This table covers 9 crystals that contain gallium. The columns give minimum optical phonon frequency, mean nearest-neighbour distance and maximum zone-centre phonon frequency without LO shift, calculated with SevenNet-0 in SevenNet.

| crystal | min. optical phonon at Γ (cm⁻¹) | mean nearest-neighbour distance (Å) | max. phonon at Γ, no LO shift (cm⁻¹) |
|---|---|---|---|
| GaPt3 (Cu3Au type) | 52.01 | 2.79 | 145 |
| AlGa2InSb4 (Cm) | 41.94 | 2.72 | 285 |
| GaCu3 (Cu3Au type) | 114.81 | 2.61 | 200 |
| Ga2SbAs (P3m1) | 51.55 | 2.54 | 198 |
| Al2Ga3Sb2As3 (I-4m2) | 45.02 | 2.54 | 314 |
| GaNi3 (Cu3Au type) | 146.66 | 2.53 | 247 |
| AlGaCoRu (P4mm) | 109.69 | 2.51 | 297 |
| GaAg2BC2 (P-6m2) | -323.19 | 2.12 | 728 |
| Sc2Al3GaN6 (P4mm) | 52.15 | 2.03 | 807 |

Where the maximum zone-centre phonon frequency without LO shift is higher, the mean nearest-neighbour distance is mostly smaller. Compare AlGa2InSb4 and Ga2SbAs. For AlGa2InSb4, the maximum zone-centre phonon frequency without LO shift is 285 cm⁻¹, for Ga2SbAs it is 198 cm⁻¹. So the maximum zone-centre phonon frequency without LO shift of AlGa2InSb4 is higher. But the mean nearest-neighbour distance of AlGa2InSb4, 2.72 Å, is larger than that of Ga2SbAs, 2.54 Å. The mean nearest-neighbour distance is largest for GaPt3 (2.79 Å) and smallest for Sc2Al3GaN6 (2.03 Å).

Phonon frequencies are listed in the table. A negative value marks an imaginary frequency. An imaginary frequency means that the structure is not stable in this form. Whether all these crystals can be made is not shown by this kind of calculation. Some are known only on paper.